Computed values for crystals of space group Imma: transverse speed of sound, longitudinal speed of sound and formation energy

The following table contains the transverse speed of sound, longitudinal speed of sound and formation energy of 11 crystals of space group Imma. None of the values are measured. They were obtained from calculations with PET-OMAD-S in UPET 0.3.1.

| crystal | transverse speed of sound (km/s) | longitudinal speed of sound (km/s) | formation energy (eV/atom) |
|---|---|---|---|
| K2Li2SeS | 2.554 | 4.38 | -1.24 |
| HfSnS4 | 2.353 | 3.96 | -0.97 |
| ZrSnS4 | 2.568 | 4.35 | -0.95 |
| TiSnS4 | 2.609 | 4.45 | -0.84 |
| Pb2SeS | 1.721 | 3.19 | -0.53 |
| NbVC2 | 4.706 | 8.38 | -0.51 |
| Zr4SiC | 2.380 | 4.66 | -0.42 |
| AlCuAg | 2.683 | 4.91 | -0.12 |
| AlCuW | 2.977 | 5.40 | -0.08 |
| ZrNbW | 1.957 | 4.52 | -0.03 |
| Ge2SnN4 | 4.055 | 7.15 | 0.00 |

In general, the longitudinal speed of sound is higher where the transverse speed of sound is higher, with some exceptions. A case that does not fit is that of ZrSnS4 and ZrNbW. The transverse speed of sound is 2.568 km/s for ZrSnS4 and 1.957 km/s for ZrNbW, and the longitudinal speed of sound is 4.35 km/s and 4.52 km/s, so the crystal with the higher transverse speed of sound here has the lower longitudinal speed of sound. The series TiSnS4 4.45 km/s, ZrSnS4 4.35 km/s, HfSnS4 3.96 km/s differs only in one element, taken from successive rows of the same group, and its longitudinal speed of sound decreases throughout.